**Computed Debye temperature and bulk modulus of selected crystals of space group I4mm**

The data set contains 13 crystals of space group I4mm. For each, the Debye temperature and bulk modulus were calculated with PET-OMat-S, using UPET.

```
crystal    elastic Debye temperature (K)  bulk modulus (GPa)
HfPdBi                               151                86.4
CaLa3In4                             201                43.2
YInAg                                203                59.8
BaZn3Ga                              207                42.4
SrZn3Ga                              224                45.7
CaZn3Ga                              242                55.6
Li4Zr3Ti                             264                27.8
Ni6SbSe2                             302               117.6
CoCu3Ag                              314               134.8
SrPtSi3                              343                96.2
GaFeMo                               440               182.2
TiTaNb5N7                            544               293.2
HfTiCrN3                             588               240.2
```

Across the table, the bulk modulus mostly rises with the Debye temperature, though not in every case. Li4Zr3Ti and HfPdBi run against the tendency: with a Debye temperature of 264 K against 151 K, Li4Zr3Ti has the higher Debye temperature, whereas its bulk modulus, 27.8 GPa against 86.4 GPa, is lower. The bulk modulus falls steadily down the group in the series CaZn3Ga 55.6 GPa, SrZn3Ga 45.7 GPa, BaZn3Ga 42.4 GPa. Separating the 3 crystals that contain titanium from the others gives mean values of the bulk modulus of 187.1 GPa and 86.4 GPa, respectively. The bulk modulus ranges from 27.8 GPa for Li4Zr3Ti to 293.2 GPa for TiTaNb5N7.